For 12 point defects in crystals that contain nitrogen, the defect formation energy and maximum gap near the Fermi level were calculated with VASP 6.6.1 at the PBEsol level. The results are given in the table.

| crystal | crystal structure | defect | defect formation energy (eV) | max. gap near the Fermi level (eV) |
|---|---|---|---|---|
| YSc2InN4 | R3m | Sc vacancy (site 1 of 2), cell of 31 atoms | 9.76 | 1.06 |
| Sc6InN7 | C2/m | Sc vacancy (site 1 of 3), cell of 27 atoms | 9.56 | 0.92 |
| Si2SnN4 | Cc | Sn vacancy, cell of 27 atoms | 7.23 | 1.29 |
| ScInN2 | Pmc2_1 | In vacancy, cell of 31 atoms | 6.80 | 1.25 |
| ScAlN2 | Pmmm | Al vacancy, +1.6% biaxial strain in the (100) plane, cell of 63 atoms | 5.44 | 0.63 |
| YAl6GaIn4N12 | P1 | N vacancy (site 8 of 12), cell of 23 atoms | 4.73 | 1.57 |
| Sc4InN5 | I4/m | N vacancy (next to 1 In and 5 Sc), cell of 29 atoms | 3.01 | 0.43 |
| Si3N4 | I-43d | H interstitial, cell of 29 atoms | 2.90 | 3.87 |
| GaN | wurtzite | H interstitial, +2% biaxial strain in the (0001) plane, cell of 37 atoms | 2.53 | 1.69 |
| MgGeN2 | P3m1 | N vacancy (next to 1 Ge and 3 Mg), cell of 35 atoms | 1.67 | 0.72 |
| AlGaInN3 | P3m1 | Al-on-Ga antisite (site 1 of 2), cell of 36 atoms | −1.69 | 0.76 |
| SiGeSnN4 | Pm | Si-on-Sn antisite (site 1 of 2), cell of 28 atoms | −3.98 | 1.84 |

The maximum gap near the Fermi level and the defect formation energy appear to be unrelated within this set. The largest maximum gap near the Fermi level in the table is found for the H interstitial in Si3N4 (3.87 eV), and the smallest for the N vacancy in Sc4InN5 (0.43 eV). For the 3 entries that contain silicon, the maximum gap near the Fermi level averages 2.33 eV. The remaining entries average 1.00 eV. Only neutral defects are treated here, and the pure elements serve as the reservoir for exchanged atoms in the energies.